Pair interaction energy and density of states near the Fermi level of point defects in crystals that contain aluminium from calculation

I ran r2SCAN calculations in VASP for 10 point defects in crystals that contain aluminium, and the table gives the pair interaction energy and density of states near the Fermi level that came out of them.

```
crystal  crystal structure                                       defect  pair interaction energy, negative for attraction (eV)  DOS within 0.4 eV of the Fermi level (states/eV per atom)
AlRh             CsCl type  middle pair of Co dopants, cell of 32 atoms                                                  -0.01                                                       0.32
Mn3Al10           P6_3/mmc     far pair of Ga dopants, cell of 26 atoms                                                   0.01                                                       0.40
ScAl             CsCl type  middle pair of Au dopants, cell of 32 atoms                                                   0.01                                                       0.57
AlPd             CsCl type     far pair of Ga dopants, cell of 32 atoms                                                   0.02                                                       0.32
Al3Ni2               P-3m1   close pair of Cu dopants, cell of 45 atoms                                                   0.02                                                       0.24
TiAl                P4/mmm   close pair of Ge dopants, cell of 32 atoms                                                   0.05                                                       0.74
Al3Pd2               P-3m1  middle pair of Au dopants, cell of 30 atoms                                                   0.07                                                       0.21
NbAl6W              I4/mmm   close pair of Zn dopants, cell of 32 atoms                                                   0.18                                                       0.23
TiAl2             I4_1/amd   close pair of Ge dopants, cell of 24 atoms                                                   0.21                                                       0.47
AlNi             CsCl type     far pair of Si dopants, cell of 32 atoms                                                   0.42                                                       0.32
```

As far as this table goes, the pair interaction energy does not follow the density of states near the Fermi level in any recognisable way.